**Computed outward shift of the neighbours, defect formation energy and maximum shift of a host atom for nickel vacancies in crystals that contain oxygen**

The table below lists the outward shift of the neighbours, defect formation energy and maximum shift of a host atom of 6 nickel vacancies in crystals that contain oxygen, as calculated with PBEsol in VASP.

```
crystal,crystal structure,defect,mean outward shift of neighbours (Å),defect formation energy (eV),max. shift of a host atom (Å)
NiP2O6,C2/c,"Ni vacancy (site 2 of 2), cell of 35 atoms",0.25,3.564,0.6
NiO,rock salt,"Ni vacancy, cell of 31 atoms",0.18,-2.656,0.2
Ni3TeO6,R3,"Ni vacancy (site 2 of 3), cell of 39 atoms",0.09,1.383,0.1
MnNiO3,R-3,"Ni vacancy, cell of 39 atoms",0.07,2.191,0.1
Na5NiSO2,P4/mmm,"Ni vacancy, cell of 35 atoms",0.06,1.482,0.1
MgNi4O8,R-3m,"Ni vacancy (site 2 of 2), cell of 25 atoms",0.06,4.288,0.1
```

Where the maximum shift of a host atom is larger, the outward shift of the neighbours is usually larger too.

The defects treated here are neutral. The energies correspond to atoms exchanged with the pure elements.